## Table of mean nearest-neighbour distance and energy above the bulk for single layers that contain oxygen

Table below has 10 single layers that contain oxygen. Columns: mean nearest-neighbour distance and energy above the bulk. All values calculated with SevenNet-l3i5+D3(BJ) in SevenNet.

| crystal | mean nearest-neighbour distance (Å) | energy above the bulk (J/m²) |
|---|---|---|
| YIO | 2.6218 | 0.283 |
| CeZrS2O2 | 2.3581 | 0.314 |
| SnO2 | 2.1218 | 0.317 |
| Tl2O | 2.5694 | 0.402 |
| ZnSn5O6 | 2.1537 | 0.402 |
| SnPb3O4 | 2.2234 | 0.426 |
| Sb2Te2O | 2.5075 | 0.473 |
| VOF | 2.0200 | 0.575 |
| V2WMoO10 | 1.7475 | 0.734 |
| AsPO4 | 1.5977 | 0.805 |

YIO has the largest mean nearest-neighbour distance in the table, 2.6218 Å. AsPO4 has the smallest, 1.5977 Å. Mean nearest-neighbour distance and energy above the bulk tend to move in opposite directions here. There are exceptions.

Compare Sb2Te2O and SnO2. Sb2Te2O has the larger mean nearest-neighbour distance, 2.5075 Å against 2.1218 Å. But its energy above the bulk is higher, 0.473 J/m² against 0.317 J/m². Tl2O also goes against the trend when compared with CeZrS2O2. Its mean nearest-neighbour distance is larger (2.5694 Å vs. 2.3581 Å). Yet its energy above the bulk is higher (0.402 J/m² vs. 0.314 J/m²).